Below we give the volume per atom and density of states near the Fermi level for 8 crystals with the half-Heusler structure, as calculated with r2SCAN in VASP 6.6.1. We derive the mean atomic mass from each formula, independently of the calculations.

```
crystal  mean atomic mass (u)  volume per atom (Å³)  DOS within 0.2 eV of the Fermi level (states/eV per atom)
NiIrSi                  93.00                  13.9                                                       0.79
AlCoCu                  49.82                  14.2                                                       1.22
VNiAs                   61.52                  14.5                                                       0.72
GaCuSi                  53.78                  15.8                                                       0.24
ZnPtSi                  96.18                  16.3                                                       0.37
MnHgSi                  94.54                  20.3                                                       0.30
YPdSn                  104.68                  24.1                                                       1.01
CaCuBi                 104.20                  24.5                                                       0.04
```

The table spans volume per atom values between 13.9 Å³, for NiIrSi, and 24.5 Å³, for CaCuBi. The mean atomic mass and the volume per atom follow a common trend: where the mean atomic mass is higher, the volume per atom is usually larger too. The trend does not hold for NiIrSi and GaCuSi. Although the mean atomic mass of NiIrSi is higher (93.00 u against 53.78 u), its volume per atom is smaller (13.9 Å³ against 15.8 Å³).